# Crystals of space group P3m1 that contain antimony and their calculated volume per atom, formation energy and density

The following data cover 9 crystals of space group P3m1 that contain antimony. For each crystal they give the volume per atom, formation energy and density, calculated with r2SCAN in the unnamed plane-wave code.

```
crystal      volume per atom (Å³)  formation energy (eV/atom)  density (g/cm³)
AlSb2AsP2                    30.3                     -0.0688            3.721
MgGeSbN                      20.7                     -0.2069            4.665
AlIn5Sb3As3                  30.8                     -0.2974            5.352
AlIn5Sb6                     34.2                     -0.2373            5.389
Sc2GaB3Sb6                   23.0                      0.1787            5.540
Ga2InBSb4                    27.6                      0.0861            5.656
AlB5Sb6                      19.7                      0.3203            5.692
InSbAsN                      22.6                      0.3045            5.971
In2SbN                       23.2                      0.1223            6.536
```

Where the volume per atom is larger, the formation energy is usually lower. The trend does not hold for In2SbN relative to MgGeSbN. The volume per atom is larger for In2SbN (23.2 Å³) than for MgGeSbN (20.7 Å³). The formation energy of In2SbN (0.1223 eV/atom) is nonetheless higher than that of MgGeSbN (-0.2069 eV/atom). A mean volume per atom of 22.2 Å³ is found for the 3 crystals that contain nitrogen. The other crystals give a mean of 27.6 Å³. Of the crystals listed, AlIn5Sb6 has the largest volume per atom, at 34.2 Å³. The smallest volume per atom belongs to AlB5Sb6, at 19.7 Å³.